We calculate the Poisson's ratio, elastic constant C11, elastic constant C13 and formation energy of 7 crystals of space group P3m1 that contain platinum with r2SCAN, using the unnamed plane-wave code, and collect the values in the table below.

| crystal | Poisson's ratio | C11 (GPa) | C13 (GPa) | formation energy (eV/atom) |
|---|---|---|---|---|
| AgPt2Ru | 0.3624 | 374.54 | 144 | 0.1726 |
| CuPtIrRu | 0.3298 | 490.41 | 171 | 0.0603 |
| Pt2RhIr | 0.3508 | 480.09 | 202 | 0.0354 |
| Al2CuPt | 0.3476 | 189.37 | 99 | -0.2879 |
| AlCuPt2 | 0.3354 | 313.20 | 126 | -0.3569 |
| TiAl2Pt | 0.3137 | 200.92 | 87 | -0.4536 |
| Al3CuPt | 0.2557 | 229.60 | 72 | -0.6628 |

AgPt2Ru has the highest formation energy in the table, at 0.1726 eV/atom, and Al3CuPt the lowest, at -0.6628 eV/atom. Ranking the crystals by elastic constant C13 and by formation energy gives broadly similar orders, with a higher elastic constant C13 usually meaning a higher formation energy.

Pt2RhIr departs from this tendency: its elastic constant C13 is higher than that of AgPt2Ru (202 GPa against 144 GPa), yet its formation energy is lower (0.0354 eV/atom against 0.1726 eV/atom). The 4 crystals that contain aluminium have a mean formation energy of -0.4403 eV/atom, the others a mean of 0.0894 eV/atom.